**Point defects in crystals that contain oxygen: outward shift of the neighbours, defect formation energy and maximum shift of a host atom**

This entry lists 9 point defects in crystals that contain oxygen together with their outward shift of the neighbours, defect formation energy and maximum shift of a host atom, which I obtained from PET-OMat-S+D3(BJ) calculations in UPET.

| crystal | crystal structure | defect | mean outward shift of neighbours (Å) | defect formation energy (eV) | max. shift of a host atom (Å) |
|---|---|---|---|---|---|
| MgZn4Cd3O8 | Cm | Zn vacancy (site 3 of 3), cell of 31 atoms | 0.16 | 5.7 | 0.44 |
| TiO2 | Pbcn | Ti vacancy, cell of 23 atoms | 0.14 | 15.1 | 0.28 |
| ZrO2 | fluorite | Zr vacancy, cell of 23 atoms | 0.09 | 16.3 | 0.09 |
| La2O3 | P-3m1 | O vacancy (6-fold site), cell of 29 atoms | 0.04 | 0.7 | 0.04 |
| Mg4ZrHfO8 | C2/m | Hf-on-Mg antisite (6-fold site), cell of 28 atoms | 0.01 | 1.3 | 0.12 |
| MgO | rock salt | O vacancy, cell of 53 atoms | -0.01 | 1.7 | 0.01 |
| LaYO3 | P3m1 | Y-on-La antisite, +2% biaxial strain in the (0001) plane, cell of 30 atoms | -0.12 | -0.2 | 0.25 |
| Mg2ZnCdO4 | Cm | Mg-on-Cd antisite, cell of 32 atoms | -0.18 | -3.5 | 0.21 |
| SiO2 | Ima2 | O vacancy (site 3 of 3), cell of 35 atoms | -0.32 | 1.2 | 0.32 |

The outward shift of the neighbours ranges from -0.32 Å for the O vacancy in SiO2 to 0.16 Å for the Zn vacancy in MgZn4Cd3O8. Where the outward shift of the neighbours is larger, the defect formation energy tends to be higher too, with some exceptions. An exception I find is the Zn vacancy in MgZn4Cd3O8, whose outward shift of the neighbours (0.16 Å) is larger than that of the Zr vacancy in ZrO2 (0.09 Å) while its defect formation energy (5.7 eV) is lower than that of the Zr vacancy in ZrO2 (16.3 eV). All defects here are neutral. Their energies refer to exchanging atoms with the pure elements.